Here are 9 films with (11-20) faces with their band gap, mean nearest-neighbour distance and surface energy. Every value comes from a PBEsol calculation in VASP.

| crystal | crystal structure | film | band gap (eV) | mean nearest-neighbour distance (Å) | surface energy (J/m²) |
|---|---|---|---|---|---|
| WN2(11-20) | P6_3/mmc | 8.7 Å | 0.0 | 1.59 | 3.7 |
| NiPd(11-20) | WC type | 6.6 Å | 0.0 | 2.43 | 1.9 |
| ZrMoN2(11-20) | P-6m2 | 8.9 Å | 0.0 | 2.10 | 1.8 |
| Sc2Ni2SnTe(11-20) | R3m | 4.3 Å | 0.2 | 2.42 | 1.4 |
| CdSiTeC(11-20) | R3m | 7.8 Å | 0.7 | 2.07 | 0.5 |
| YScAlN3(11-20) | P3m1 | 9.5 Å | 0.9 | 2.04 | 2.1 |
| KHgSb(11-20) | P6_3/mmc | 4.8 Å | 1.0 | 2.90 | 0.4 |
| MgCdSeS(11-20) | R3m | 8.3 Å | 2.1 | 2.46 | 0.4 |
| MgCdTe2(11-20) | P3m1 | 4.6 Å | 2.6 | 2.74 | 0.3 |

Crystals with a higher surface energy tend to have a smaller mean nearest-neighbour distance, though not in every case. The trend fails for NiPd(11-20) and CdSiTeC(11-20). NiPd(11-20) leads in surface energy, 1.9 J/m² to 0.5 J/m², and yet its mean nearest-neighbour distance of 2.43 Å is larger than the 2.07 Å of CdSiTeC(11-20).